This table gathers ionisation energy, electron affinity and minimum direct gap for 19 films with (110) faces. All of them came from MS2 calculations run in VASP 6.6.1. The structures used here had first been relaxed with PBEsol.

```
crystal,crystal structure,film,ionisation energy (eV),electron affinity (eV),minimum direct gap (eV)
Cu5Br2Cl3(110),–,"9 Å, Br at the surface",5.171,3.923,1.2
CdGeAs2(110),I-42d,6.3 Å,5.207,4.788,0.6
CuCl(110),–,"9 Å, Cl at the surface",5.221,3.938,1.3
GePbSeS(110),Pmn2_1,7.6 Å,4.312,3.569,1.0
AlAs(110),zinc blende,6.0 Å,5.579,5.090,0.7
BN(110),zinc blende,6.4 Å,6.670,4.027,3.0
InCuSe2(110),I-42d,4.1 Å,5.351,3.878,1.5
Cu5I2Cl3(110),–,"9 Å, I at the surface",4.670,3.686,1.0
BC2N(110),P222_1,12.8 Å,5.603,4.967,0.7
Cd3Te2Se(110),–,"14 Å, Se at the surface",5.469,4.178,1.3
Sc3AlInN5(110),I4mm,6.7 Å,3.901,2.752,1.1
SiS2(110),I-42d,11.4 Å,6.962,4.178,2.8
SiGe(110),zinc blende,"17.7 Å, H-capped",4.731,3.526,1.2
CdTe(110),–,"14 Å, Te at the surface",5.366,3.847,1.5
ZnSnP2(110),I-42d,7.9 Å,5.334,4.511,1.3
CdSe(110),zinc blende,12.9 Å,5.841,4.360,1.5
RuS2(110),Pa-3,7.9 Å,4.868,4.506,0.4
Cu5Cl3F2(110),–,"9 Å, F at the surface",4.749,4.006,1.3
NaHO(110),P2_1/m,9.4 Å,4.437,1.223,3.2
```

At one end of the range was AlAs(110), with an electron affinity of 5.090 eV. At the other was NaHO(110), with 1.223 eV. The electron affinity and the ionisation energy tended to go up together in this table. One exception was CdGeAs2(110) compared with BN(110). Its electron affinity was larger, at 4.788 eV versus 4.027 eV, but its ionisation energy, at 5.207 eV, was lower than the 6.670 eV of BN(110). BN(110) and Cu5Cl3F2(110) matched closely in electron affinity, with 4.027 eV and 4.006 eV, while their ionisation energies of 6.670 eV and 4.749 eV were clearly apart.